Table: effective electron mass and minimum direct gap for crystals of two elements

The table below lists the effective electron mass and minimum direct gap of 10 crystals of two elements, which I calculated with r2SCAN+D3(BJ) in GPAW. The crystal structures had been relaxed beforehand with a different method, r2SCAN.

```
crystal  structure  electron mass (mₑ)  minimum direct gap (eV)
K3Bi         Fm-3m                 0.1                      0.8
K3Sb         Fm-3m                 0.2                      1.3
K3P          Fm-3m                 0.2                      1.5
Cu2S         Pn-3m                 0.2                      1.7
Ag2S         Pn-3m                 0.4                      1.9
Li2S         Pn-3m                 0.4                      3.6
Na2S3       Cmc2_1                 0.5                      1.6
Li2S3       Cmc2_1                 0.6                      2.3
Cs2S3       Cmc2_1                 0.7                      1.7
BiCl3       P6_3/m                 0.8                      3.6
```

The 3 crystals that contain potassium have a mean minimum direct gap of 1.2 eV, the others one of 2.3 eV. Broadly, I see effective electron mass and minimum direct gap rising and falling together here, in the sense that a larger effective electron mass tends to come with a larger minimum direct gap. I would point to Cs2S3 and Li2S as a case that goes against this. Although Cs2S3 has the larger effective electron mass (0.7 mₑ, compared with 0.4 mₑ), its minimum direct gap (1.7 eV) is smaller than that of Li2S (3.6 eV).